# Formation energy, volume per atom and density of states near the Fermi level: results for crystals of three elements

Calculations with PBEsol in VASP 6.6.1 gave formation energy, volume per atom and density of states near the Fermi level for 14 crystals of three elements, as tabulated below.

| crystal | structure | formation energy (eV/atom) | volume per atom (Å³) | DOS within 0.2 eV of the Fermi level (states/eV per atom) |
|---|---|---|---|---|
| Ti2RuC | P6_3/mmc | -0.61 | 12.3 | 0.691 |
| Ti3InGe | Pm-3m | 0.13 | 20.3 | 1.004 |
| GaNi2Bi | Pmc2_1 | -0.11 | 15.9 | 0.344 |
| Pd4Pt2Si3 | Amm2 | -0.77 | 14.1 | 0.191 |
| CaCu2P2 | I4/mmm | -0.62 | 15.2 | 0.320 |
| CoRuMo4 | R-3m | 0.71 | 15.9 | 1.398 |
| CoNi2Mo | F-43m | 0.07 | 11.5 | 1.152 |
| Sc4C3N | Pm-3m | -0.64 | 12.1 | 0.584 |
| ZnCdO2 | Pmmn | -1.19 | 11.4 | 0.129 |
| LaCd2Ge2 | P-3m1 | -0.37 | 24.2 | 0.471 |
| CuSn2Pb2 | Ccc2 | 0.05 | 25.0 | 0.516 |
| W4SN | I-4m2 | 0.35 | 13.6 | 0.800 |
| IrRuSi2 | P2_1 | -0.64 | 13.0 | 0.681 |
| InNiAg | I4mm | 0.01 | 15.7 | 0.475 |

Values of density of states near the Fermi level range from 0.129 states/eV per atom for ZnCdO2 to 1.398 states/eV per atom for CoRuMo4. In most pairs of crystals, the one with the higher density of states near the Fermi level also has the higher formation energy. An exception: IrRuSi2 has a density of states near the Fermi level of 0.681 states/eV per atom against 0.344 states/eV per atom for GaNi2Bi, so the higher value, but a formation energy of -0.64 eV/atom against -0.11 eV/atom, which is lower. The same deviation appears for Ti2RuC and CuSn2Pb2. With 0.691 states/eV per atom against 0.516 states/eV per atom, the density of states near the Fermi level of Ti2RuC is higher. Its formation energy, -0.61 eV/atom, is nevertheless lower than that of CuSn2Pb2, 0.05 eV/atom. Of the crystals, 3 contain ruthenium. Their density of states near the Fermi level averages 0.923 states/eV per atom, against 0.544 states/eV per atom for the remainder.